Properties of films with (010) faces: band gap and ionisation energy

Listed here are band gap and ionisation energy for 12 films with (010) faces. The values were obtained from calculations with PBEsol in VASP.

\begin{tabular}{lrrrr}
\hline
crystal & crystal structure & film & band gap (eV) & ionisation energy (eV) \\
\hline
LiC(010) & Immm & 21.7 Å & 2.5 & 6.227 \\
Mg2Zn3Te5(010) & R3m & 6.6 Å & 1.9 & 5.487 \\
Na2In3AgS6(010) & C2/m & 11.3 Å & 1.9 & 5.354 \\
Al3InN4(010) & Cm & 6.4 Å & 1.8 & 5.648 \\
BaCaSn2S4(010) & – & 12 Å, Ca at the surface & 1.7 & 4.377 \\
Al2GaBSb2As2(010) & Cm & 4.0 Å & 1.3 & 5.309 \\
GaAgTeSe(010) & Cc & 12.9 Å & 1.1 & 5.329 \\
InBr(010) & Cmcm & 12.1 Å & 1.1 & 4.289 \\
GaInAs2(010) & Cm & 10.4 Å & 0.7 & 4.894 \\
GaInAsP(010) & Cm & 6.1 Å & 0.4 & 5.140 \\
Ga3In2As5(010) & Cm & 6.2 Å & 0.2 & 4.969 \\
Sb4Te3Se3(010) & C2/m & 6.2 Å & 0.0 & 4.770 \\
\hline
\end{tabular}

Crystals with a larger band gap mostly have a higher ionisation energy as well. Not all crystals follow this pattern. For BaCaSn2S4(010), the band gap is 1.7 eV and thus larger than the 0.4 eV of GaInAsP(010), while the ionisation energy of BaCaSn2S4(010) (4.377 eV) is lower than that of GaInAsP(010) (5.140 eV).